# Results for point defects in crystals that contain gallium: change in volume per atom and distance to the site's neighbours

This memo collects calculated change in volume per atom and distance to the site's neighbours for 8 point defects in crystals that contain gallium. The calculations were run with r2SCAN in GPAW 26.7.0.

| crystal | crystal structure | defect | change in volume (%) | mean distance to neighbours (Å) |
|---|---|---|---|---|
| Ga3InAs4 | P-43m | 25% Si | −0.660 | 2.4638 |
| Al3GaSb3As | R3m | 16.7% Sn | 0.281 | 2.6410 |
| Ga3SbAs2 | P3m1 | Si-doped, cell of 36 atoms | −1.977 | 2.3902 |
| Nb3Ga | Pm-3n | 25% Cd | 1.884 | 2.9754 |
| GaInCu2O4 | Pnnm | 12.5% Cl | 5.833 | 2.5064 |
| Ga2Te5 | I4/m | Ge-doped, cell of 28 atoms | −0.016 | 2.7420 |
| GaB2As3 | Imm2 | 10% C | −0.314 | 2.1049 |
| Ga5AsP4 | Imm2 | 10% Si | −0.670 | 2.2886 |

The change in volume per atom and the distance to the site's neighbours mostly move in the same direction. A crystal with a larger change in volume per atom usually also has a larger distance to the site's neighbours. Compare GaInCu2O4 with 12.5% Cl and Ge-doped Ga2Te5: the change in volume per atom is larger for GaInCu2O4 with 12.5% Cl (5.833 % as opposed to −0.016 %), yet the distance to the site's neighbours of GaInCu2O4 with 12.5% Cl is smaller, at 2.5064 Å against 2.7420 Å. At the upper end of the distance to the site's neighbours values is Nb3Ga with 25% Cd, with 2.9754 Å. At the lower end is GaB2As3 with 10% C, with 2.1049 Å. The mean distance to the site's neighbours is 2.3777 Å for the 5 crystals that contain arsenic, and 2.7413 Å for all the others.